### Point defects in crystals that contain oxygen: maximum gap near the Fermi level and maximum atomic spin moment

Below are maximum gap near the Fermi level and maximum atomic spin moment of 11 point defects in crystals that contain oxygen, calculated with PBE using GPAW.

```
crystal,crystal structure,defect,max. gap near the Fermi level (eV),max. spin moment of an atom (μB)
TiVO3,R-3,"Mn-doped, cell of 40 atoms",0.26,4.019
Ba3SrO4,Pm-3m,"Sr vacancy, cell of 31 atoms",2.69,0.087
TiSiO4,C2,12.5% F,3.90,0.420
AlBO3,R-3c,"Ge-doped, cell of 40 atoms",3.28,0.260
Na3CuO2,R-3c,"Co-doped, cell of 24 atoms",0.83,1.711
Ba3NaRu2O9,P6_3/mmc,"La-doped, cell of 30 atoms",0.27,1.272
BaZrO3,cubic perovskite,25% Fe,0.90,3.325
ZrO2,C2/m,25% Y,4.11,0.161
HfO2,P4_2/nmc,"Nb-doped, cell of 24 atoms",3.29,0.723
Mg2As2O7,C2/m,4.76% P,1.10,0.322
ScFeBi2O6,R3,"Bi vacancy (site 1 of 2), cell of 29 atoms",0.24,3.866
```

Crystals with a larger maximum gap near the Fermi level mostly have a smaller maximum atomic spin moment. The trend does not hold for TiSiO4 with 12.5% F and the Sr vacancy in Ba3SrO4. Although the maximum gap near the Fermi level of TiSiO4 with 12.5% F is larger (3.90 eV versus 2.69 eV), its maximum atomic spin moment is larger (0.420 μB versus 0.087 μB). Likewise, BaZrO3 with 25% Fe has a larger maximum gap near the Fermi level than La-doped Ba3NaRu2O9, 0.90 eV compared with 0.27 eV, while its maximum atomic spin moment is larger, with 3.325 μB for BaZrO3 with 25% Fe and 1.272 μB for La-doped Ba3NaRu2O9.